# Table of bulk modulus and elastic constant C13 for crystals of two elements

For 10 crystals of two elements, we calculated the bulk modulus and elastic constant C13 with rigid-ion Morse in LAMMPS, and the results are collected below. No calculation is needed for the mean atomic mass, which is fixed by the chemical formula.

```
crystal,bulk modulus (GPa),C13 (GPa),mean atomic mass (u)
SrO (NiAs type),73,38.26,52
BaO (NiAs type),56,34.30,77
SiO2 (P3_121),38,11.76,20
ZnO (P4_2/mnm),138,132.66,41
ZrO2 (rutile),264,182.78,41
ZnO (P6_3mc),152,109.96,41
SiO2 (rutile),297,247.64,20
SiO2 (P3_221),38,11.80,20
MgO (P6_3mc),122,87.58,20
SiO2 (P4_2/mnm),297,247.63,20
```

On the whole, crystals with a higher elastic constant C13 also have a higher bulk modulus, though the trend is not strict. Comparing ZnO (P4_2/mnm) and ZnO (P6_3mc) shows an exception. The elastic constant C13 is higher for ZnO (P4_2/mnm) (132.66 GPa) than for ZnO (P6_3mc) (109.96 GPa). The bulk modulus, however, is lower for ZnO (P4_2/mnm) (138 GPa) than for ZnO (P6_3mc) (152 GPa). SiO2 (rutile) has the highest elastic constant C13 in the table, at 247.64 GPa, while SiO2 (P3_121) has the lowest elastic constant C13, at 11.76 GPa.